In this example, VASP and PBE were used to calculate the formation energies for 10 crystals of three elements, and the results are collected in the table below. Keep in mind that the mean atomic mass needs no calculation of this kind, since the formula already fixes it.

| crystal | structure | mean atomic mass (u) | formation energy (eV/atom) |
|---|---|---|---|
| Li5Mg7Fe4 | R3m | 26.76 | 0.230 |
| Ga5Bi2Sb3 | R3m | 113.19 | -0.085 |
| BaCaAl8 | C2/m | 39.33 | -0.207 |
| Ni12AsP2 | Pm | 56.08 | -0.209 |
| DyCrSn | Pnma | 111.07 | -0.269 |
| Ga2TeSe | Pbcm | 86.50 | -0.324 |
| Sm8Ga3Co | P6_3mc | 122.58 | -0.359 |
| NdFe4B4 | P4_2/n | 45.65 | -0.437 |
| VW2N3 | Amm2 | 76.77 | -0.487 |
| Ti4CN3 | P4/mmm | 30.69 | -1.544 |

A first guess might be that formation energy and mean atomic mass go together, but in this table they show no clear relation. Looking down the column, Li5Mg7Fe4 has the highest formation energy in the table (0.230 eV/atom), while Ti4CN3 has the lowest (-1.544 eV/atom).